## Calculated density of states near the Fermi level, Fermi velocity and mean nearest-neighbour distance for crystals that contain gallium

The following table gives calculated values of density of states near the Fermi level, Fermi velocity and mean nearest-neighbour distance for 8 crystals that contain gallium. All calculations used PBE and were run in GPAW.

```
crystal   structure  DOS within 0.2 eV of the Fermi level (states/eV per atom)  mean Fermi velocity (×10⁵ m/s)  mean nearest-neighbour distance (Å)
Al3Ga          C2/m                                                       0.41                            12.5                                2.858
GaTe      rock salt                                                       0.42                            11.0                                2.950
GaAgTeSe     P4/mmm                                                       0.44                             7.9                                2.850
GaSi      rock salt                                                       0.44                            13.3                                2.633
GaNiCuAu      F-43m                                                       0.46                             7.6                                2.629
LiHfGa        P-6m2                                                       0.56                             3.6                                2.686
Ga2CoRu      P4/mmm                                                       0.61                             3.5                                2.554
GaNiPtRe      F-43m                                                       1.10                             2.5                                2.651
```

The density of states near the Fermi level and the mean nearest-neighbour distance tend to run in opposite directions: where the density of states near the Fermi level is higher, the mean nearest-neighbour distance is usually smaller. The trend does not hold for every pair. LiHfGa has the higher density of states near the Fermi level (0.56 states/eV per atom against 0.44 states/eV per atom), yet its mean nearest-neighbour distance is larger than that of GaSi (2.686 Å against 2.633 Å). The mean nearest-neighbour distance is largest for GaTe and smallest for Ga2CoRu, at 2.950 Å and 2.554 Å respectively.